**Table of band gaps for crystals of space group I4/mmm**

VASP calculations with LDA gave the band gaps of the 6 crystals of space group I4/mmm in the table. Before the property calculations, each structure was relaxed with HSE06. Unlike the other columns, the mean atomic mass is fixed by the formula alone.

| crystal | band gap (eV) | mean atomic mass (u) |
|---|---|---|
| La2NiSe4 | 0.0 | 93.2 |
| La2NiS4 | 0.0 | 66.4 |
| Y2SeO2 | 2.0 | 57.8 |
| BaO2 | 2.0 | 56.4 |
| Sc2InN3 | 0.4 | 41.1 |
| SrO2 | 2.6 | 39.9 |

The 3 crystals that contain oxygen have a mean band gap of 2.2 eV, the others one of 0.1 eV. A larger band gap generally goes with a lower mean atomic mass here, though not in every case. An exception: Y2SeO2 has a larger band gap than Sc2InN3 (2.0 eV against 0.4 eV), yet its mean atomic mass is higher (57.8 u against 41.1 u).